The table below gives the band gap, ionisation energy, surface energy and mean nearest-neighbour distance of 9 films that contain sulfur, all calculated with PBEsol in GPAW.

| crystal | crystal structure | film | band gap (eV) | ionisation energy (eV) | surface energy (J/m²) | mean nearest-neighbour distance (Å) |
|---|---|---|---|---|---|---|
| Zn2BeS3(11-20) | P3m1 | 3.7 Å | 3.37 | 6.38 | 0.42 | 2.127 |
| Ga2S3(010) | Cc | 12.8 Å | 1.68 | 5.93 | 0.52 | 2.262 |
| LiGaS2(100) | Pna2_1 | 16.4 Å | 2.45 | 6.06 | 0.55 | 2.287 |
| LiGaSeS(100) | Pmn2_1 | 5.8 Å | 1.93 | 5.89 | 0.37 | 2.329 |
| HgS(10-10) | P3_221 | 8.3 Å | 1.24 | 5.77 | 0.64 | 2.372 |
| GeSnSeS(110) | Pmc2_1 | 8.8 Å | 0.94 | 4.94 | 0.32 | 2.486 |
| CdHgTeS(11-20) | P3m1 | 6.5 Å | 1.49 | 5.49 | 0.21 | 2.562 |
| SnPb2S3(100) | Immm | 8.3 Å | 0.99 | 4.47 | 0.30 | 2.664 |
| PbS(110) | rock salt | 12.5 Å | 0.95 | 4.51 | 0.39 | 2.745 |

The band gap ranges from 0.94 eV for GeSnSeS(110) up to 3.37 eV for Zn2BeS3(11-20). In most cases a higher ionisation energy goes with a larger band gap, although there are exceptions. The trend breaks down for GeSnSeS(110) and SnPb2S3(100). Although GeSnSeS(110) has the higher ionisation energy of the two (4.94 eV and 4.47 eV), its band gap is smaller than that of SnPb2S3(100) (0.94 eV and 0.99 eV).